## Lattice parameter a and density of crystals of space group F-43m that contain antimony

We calculated the lattice parameter a and density of 6 crystals of space group F-43m that contain antimony with PBEsol, using the unnamed code. The results are given in the table. The mean atomic mass follows directly from the formula and was not calculated.

| crystal | a (Å) | density (g/cm³) | mean atomic mass (u) |
|---|---|---|---|
| Ga8SbP7 | 11.050 | 4.4 | 56 |
| CsKAgSbCl6 | 10.529 | 3.5 | 61 |
| Ga2SbP | 11.569 | 5.0 | 73 |
| Ga2SbAs | 11.789 | 5.5 | 84 |
| Ga8Sb7P | 12.059 | 5.5 | 90 |
| Ga7InSb8 | 12.337 | 5.6 | 99 |

The lattice parameter a tends to be larger in crystals whose density is higher. The largest lattice parameter a in the table is that of Ga7InSb8, 12.337 Å. The smallest is that of CsKAgSbCl6, 10.529 Å.